Calculations with PBE+D3 in CP2K 2026.2 provided the band gap and density of 9 crystals that contain gallium, which are listed in the table below. The mean atomic mass follows from the chemical formula, so it does not depend on the calculations.

```
crystal	structure	band gap (eV)	density (g/cm³)	mean atomic mass (u)
Li2GaInO4	P-3m1	2.036	4.38	32.80
GaIn2P3	P3m1	0.442	4.47	65.38
GaBP2	R3m	0.436	3.73	35.62
GaInAs2	P3m1	0.000	5.27	83.60
Ga3In3Sb5As	Cm	0.000	5.42	103.11
Ga2InSbAs2	P3m1	0.000	5.29	87.64
GaCuH4O4	P2/m	0.000	3.80	20.13
GaInSbAs	R3m	0.000	5.34	95.31
GaAgTe2	Ama2	0.000	5.75	108.20
```

The highest density in the table belongs to GaAgTe2 (5.75 g/cm³), the lowest to GaBP2 (3.73 g/cm³). A crystal with a higher mean atomic mass usually also has a higher density, with some exceptions. GaBP2 and Li2GaInO4 run against this tendency. GaBP2 has the higher mean atomic mass of the two (35.62 u and 32.80 u), while its density is lower (3.73 g/cm³ and 4.38 g/cm³). GaBP2 is less dense than Li2GaInO4 even though its atoms are heavier. The reason is that they occupy more room, 15.86 Å³ per atom against 12.45 Å³ for Li2GaInO4.